The table below holds calculated values of outward shift of the neighbours and maximum shift of a host atom for 9 tungsten vacancies in crystals that contain oxygen. All of them come from PET-OMat-S runs in UPET 0.3.1.

```json
[
  {"crystal": "NaLaW2O8", "crystal structure": "I-4", "defect": "W vacancy (site 1 of 2), cell of 23 atoms", "mean outward shift of neighbours (Å)": -0.36, "max. shift of a host atom (Å)": 1.10},
  {"crystal": "HfWO5", "crystal structure": "Pmma", "defect": "W vacancy, cell of 27 atoms", "mean outward shift of neighbours (Å)": 0.13, "max. shift of a host atom (Å)": 0.35},
  {"crystal": "WMoO6", "crystal structure": "P4/n", "defect": "W vacancy, cell of 31 atoms", "mean outward shift of neighbours (Å)": -0.38, "max. shift of a host atom (Å)": 1.70},
  {"crystal": "IrWO5", "crystal structure": "Amm2", "defect": "W vacancy, cell of 27 atoms", "mean outward shift of neighbours (Å)": 0.14, "max. shift of a host atom (Å)": 0.40},
  {"crystal": "GaCuW2O8", "crystal structure": "P2", "defect": "W vacancy (4-fold site), cell of 23 atoms", "mean outward shift of neighbours (Å)": 0.21, "max. shift of a host atom (Å)": 0.30},
  {"crystal": "WO3", "crystal structure": "P6/mmm", "defect": "W vacancy, cell of 23 atoms", "mean outward shift of neighbours (Å)": -0.19, "max. shift of a host atom (Å)": 0.68},
  {"crystal": "W3MoO12", "crystal structure": "P4", "defect": "W vacancy (site 2 of 3), cell of 31 atoms", "mean outward shift of neighbours (Å)": -0.38, "max. shift of a host atom (Å)": 1.63},
  {"crystal": "MgZnW2O8", "crystal structure": "P2", "defect": "W vacancy (site 2 of 2), cell of 23 atoms", "mean outward shift of neighbours (Å)": -0.20, "max. shift of a host atom (Å)": 1.71},
  {"crystal": "WTeO6", "crystal structure": "R-3", "defect": "W vacancy, +1% biaxial strain in the (0001) plane, cell of 31 atoms", "mean outward shift of neighbours (Å)": -0.13, "max. shift of a host atom (Å)": 0.27}
]
```

In most pairs of crystals, the one with the larger maximum shift of a host atom has the smaller outward shift of the neighbours. The W vacancy in IrWO5 and the W vacancy in WTeO6 go against this tendency: the W vacancy in IrWO5 has the larger maximum shift of a host atom (0.40 Å against 0.27 Å), yet its outward shift of the neighbours is larger (0.14 Å against -0.13 Å). The tendency fails again for the W vacancy in MgZnW2O8 against the W vacancy in W3MoO12. With 1.71 Å, the W vacancy in MgZnW2O8 has a larger maximum shift of a host atom than the W vacancy in W3MoO12 with 1.63 Å, while its outward shift of the neighbours, -0.20 Å, is larger than the -0.38 Å of the W vacancy in W3MoO12. The maximum shift of a host atom peaks at 1.71 Å for the W vacancy in MgZnW2O8 and bottoms out at 0.27 Å for the W vacancy in WTeO6.